Below are the ionisation energy, maximum atomic spin moment and band gap of 10 films that contain iron. Each value was computed with PBEsol in VASP.

| crystal | crystal structure | film | ionisation energy (eV) | max. spin moment of an atom (μB) | band gap (eV) |
|---|---|---|---|---|---|
| TaFeO4(001) | P2_1/c | 5.1 Å | 6.01 | 3.9 | 0.2 |
| Cs2NaFeF6(110) | Fm-3m | 12.3 Å | 5.80 | 4.1 | 0.9 |
| MgFeF4(100) | Cmmm | 6.7 Å | 5.68 | 3.6 | 0.2 |
| AlFeF5(100) | Immm | 3.6 Å | 5.39 | 3.6 | 0.4 |
| Tl2FeGeTe4(100) | I-42m | 8.2 Å | 4.84 | 3.1 | 0.3 |
| BaFe2Se3(001) | Pnma | 4.5 Å | 4.75 | 3.2 | 0.2 |
| Sr2FeClO3(100) | P4/nmm | 3.9 Å | 4.51 | 3.8 | 0.6 |
| CaFeSO(11-20) | P6_3mc | 5.6 Å | 4.09 | 3.3 | 0.2 |
| CeFeSi(100) | P4/nmm | 4.0 Å | 3.27 | 0.0 | 0.2 |
| La2FeS2O2(010) | C2/m | 3.9 Å | 3.10 | 3.2 | 0.3 |

- The ionisation energy is highest for TaFeO4(001) (6.01 eV) and lowest for La2FeS2O2(010) (3.10 eV).
- With some exceptions, the crystals with larger maximum atomic spin moments are also those with higher ionisation energies.
- Compare CaFeSO(11-20) (maximum atomic spin moment 3.3 μB, ionisation energy 4.09 eV) with Tl2FeGeTe4(100) (maximum atomic spin moment 3.1 μB, ionisation energy 4.84 eV). The maximum atomic spin moment is larger for CaFeSO(11-20), but the ionisation energy is lower, contrary to the tendency.
- Among the 3 crystals that contain fluorine, the ionisation energy averages 5.62 eV, and among the others it averages 4.37 eV.